# Table of outward shift of the neighbours and maximum shift of a host atom for point defects in crystals that contain tellurium

All entries in the table come from LDA calculations in CP2K and give the outward shift of the neighbours and maximum shift of a host atom of 9 point defects in crystals that contain tellurium.

```
crystal      crystal structure                                                       defect  mean outward shift of neighbours (Å)  max. shift of a host atom (Å)
MoTeSe                      Cm                   Te vacancy (site 4 of 4), cell of 23 atoms                                -0.051                           0.07
ZrMoTe2Se2                  Pm                   Se vacancy (site 2 of 2), cell of 23 atoms                                -0.084                           0.37
ZnCd5Te3Se3                 Cm  Se-on-Te antisite (next to 3 Cd and 1 Zn), cell of 36 atoms                                -0.133                           0.16
GeSb2Te2Se2                R3m  Se-on-Sb antisite (next to 3 Sb and 3 Se), cell of 28 atoms                                 0.012                           0.14
AgInTe2                  P-4m2                                 Ag vacancy, cell of 31 atoms                                -0.257                           0.27
ScGe2SbTe5                P3m1                          Sc-on-Sb antisite, cell of 36 atoms                                -0.149                           0.24
ZnCd2Hg3Te6               P3m1                   Hg vacancy (site 3 of 3), cell of 35 atoms                                -0.330                           0.38
CdPb3Te2Se2               R-3m                          Pb-on-Cd antisite, cell of 32 atoms                                 0.106                           0.11
GeSb2Te3S                  R3m                                  S vacancy, cell of 27 atoms                                -0.050                           0.23
```

Across the table, a larger maximum shift of a host atom generally occurs with a smaller outward shift of the neighbours. Compared with the Sc-on-Sb antisite in ScGe2SbTe5, the Se vacancy in ZrMoTe2Se2 has a larger maximum shift of a host atom (0.37 Å versus 0.24 Å) and yet a larger outward shift of the neighbours (-0.084 Å versus -0.149 Å).

Grouping the crystals by whether they contain selenium gives a mean outward shift of the neighbours of -0.030 Å for the 5 that do and -0.197 Å for the others. The Pb-on-Cd antisite in CdPb3Te2Se2 has the largest outward shift of the neighbours (0.106 Å) and the Hg vacancy in ZnCd2Hg3Te6 the smallest outward shift of the neighbours (-0.330 Å).